Calculated with PBE in GPAW 26.7.0: Poisson's ratio, Debye temperature and minimum direct gap for 11 crystals that contain nitrogen. The mean atomic mass column comes from the formula, not from the calculations.

```
crystal      structure  Poisson's ratio  elastic Debye temperature (K)  minimum direct gap (eV)  mean atomic mass (u)
Sc3InN4         P4/mmm             0.22                          716.3                    0.374                 38.21
LiZnN     half-Heusler             0.21                          639.8                    0.495                 28.78
Sc2InN3         I4/mmm             0.23                          673.1                    0.598                 41.13
TaNbN2            Imm2             0.20                          684.8                    0.651                 75.47
ScAlN2          P4/mmm             0.19                          976.0                    0.751                 24.99
ScInN2            P3m1             0.34                          414.5                    1.400                 46.95
Zr2SN2        P6_3/mmc             0.30                          493.8                    1.635                 48.50
YScGaN3           P3m1             0.29                          572.4                    1.868                 40.93
Hf2SN2        P6_3/mmc             0.31                          374.9                    1.974                 83.41
ScAlGaN3          P3m1             0.23                          815.6                    2.100                 30.61
YScN2              R3m             0.37                          385.4                    2.239                 40.47
```

The Poisson's ratio of YScN2, 0.37, is the highest in the table. That of ScAlN2, 0.19, is the lowest. A higher Debye temperature generally goes with a lower Poisson's ratio here, though not in every case. Compare ScAlGaN3 and LiZnN. ScAlGaN3 has a higher Debye temperature (815.6 K vs 639.8 K), but its Poisson's ratio is higher: 0.23 vs 0.21.